Values of band gap and mean nearest-neighbour distance in crystals of space group P-1

For 8 crystals of space group P-1 I have put together the band gap and mean nearest-neighbour distance below. None of these numbers are measured. They come from PBE calculations run in VASP.

| crystal | band gap (eV) | mean nearest-neighbour distance (Å) |
|---|---|---|
| Bi3SbO7 | 2.188 | 2.0942 |
| Sc2Al3GaN6 | 1.346 | 2.0716 |
| MnAlO3 | 1.247 | 1.8739 |
| TeSe3O12 | 0.695 | 1.8409 |
| V2ZnP4O14 | 0.164 | 1.6000 |
| Sr5Sb2PO12 | 0.000 | 2.0302 |
| TaNbMo2As4 | 0.000 | 2.5548 |
| Mo6PbSe4S4 | 0.000 | 2.4876 |

Knowing the band gap of a crystal here tells you little about its mean nearest-neighbour distance. Keep in mind that PBE tends to give band gaps smaller than the measured values.